The table lists the minimum direct gaps of 9 crystals of space group Cc, calculated with HSE06@PBE in GPAW. The crystal structures had been relaxed beforehand with r2SCAN. The mean atomic mass is derived from the formula of each crystal and is not a calculated quantity.

```
crystal   minimum direct gap (eV)  mean atomic mass (u)
SiO2                        7.532                 20.03
SiGeN2O                     5.499                 28.95
Si3Ge3N8                    5.101                 29.59
Ge2SiN4                     4.301                 32.77
YNbCd2O6                    4.260                 50.26
WSnO5                       3.518                 54.65
ZnInSiN3                    3.213                 41.72
AgHgBiS3                    2.322                102.27
LiAsSe2                     1.202                 59.95
```

Of the crystals listed, SiO2 has the largest minimum direct gap (7.532 eV) and LiAsSe2 the smallest minimum direct gap (1.202 eV). Across the table, the minimum direct gap generally falls as the mean atomic mass rises.

YNbCd2O6 and ZnInSiN3 run against this tendency: YNbCd2O6 has the higher mean atomic mass (50.26 u against 41.72 u), yet its minimum direct gap is larger (4.260 eV against 3.213 eV). Averaged over the 5 crystals that contain silicon, the minimum direct gap is 5.129 eV, against 2.825 eV for the rest.